# Crystals that contain hafnium: volume per atom, net spin moment per atom and formation energy

For this table we took 19 crystals that contain hafnium and ran PBE calculations in VASP to get their volume per atom, net spin moment per atom and formation energy. The mean atomic mass in the table was not a calculated result. It followed directly from the formula.

| crystal | structure | volume per atom (Å³) | net moment per atom (μB) | mean atomic mass (u) | formation energy (eV/atom) |
|---|---|---|---|---|---|
| Hf2Cr3Ru | P6_3/mmc | 15.2 | 0.00 | 102 | −0.23 |
| HfFe2 | cubic Laves | 14.2 | 1.07 | 97 | −0.35 |
| HfMo2SnO8 | P-4m2 | 10.7 | 0.33 | 51 | −2.06 |
| HfTi4Fe24 | I-43m | 12.3 | 1.55 | 59 | −0.10 |
| HfMnInNi2 | P4_2/mnm | 15.7 | 0.69 | 93 | −0.19 |
| HfTaNi | Amm2 | 17.0 | 0.00 | 139 | −0.21 |
| Hf2MnGa3 | Pbcm | 17.3 | 0.48 | 104 | −0.27 |
| ZrHfCo6B | P4mm | 12.1 | 0.30 | 70 | −0.35 |
| HfNbFe4 | F-43m | 13.6 | 0.97 | 82 | −0.24 |
| HfAl6Fe6 | Immm | 13.6 | 0.75 | 52 | −0.39 |
| HfCo2Ge2 | Pbcm | 14.1 | 0.00 | 88 | −0.45 |
| Hf2VRu3As3 | Ima2 | 15.8 | 0.16 | 104 | −0.61 |
| GdHf2Ge2 | I4/mmm | 21.9 | 1.42 | 132 | −0.58 |
| Hf2TiNbO8 | P-1 | 12.1 | 0.08 | 52 | −3.15 |
| HfVP | Pnma | 15.0 | 0.00 | 87 | −1.08 |
| SrCaHfRuO6 | F-43m | 13.0 | 0.20 | 50 | −2.55 |
| Hf9MnRe3P | P6_3/mmc | 19.1 | 0.05 | 161 | −0.43 |
| Hf3Mn2Cu9P7 | Amm2 | 13.9 | 0.00 | 68 | −0.38 |
| Hf10FeSb5 | I422 | 21.0 | 0.08 | 153 | −0.45 |

- On the whole, mean atomic mass and volume per atom moved together here. Where the mean atomic mass was higher, the volume per atom was mostly larger.
- An exception we marked was ZrHfCo6B. Its mean atomic mass of 70 u was higher than the 52 u of HfAl6Fe6, but its volume per atom of 12.1 Å³ came out smaller than the 13.6 Å³ of HfAl6Fe6.
- We grouped together the 3 crystals that contain oxygen. Their volume per atom averaged 11.9 Å³, while the other crystals averaged 15.7 Å³.
- For volume per atom, the range ran from 10.7 Å³ for HfMo2SnO8 up to 21.9 Å³ for GdHf2Ge2.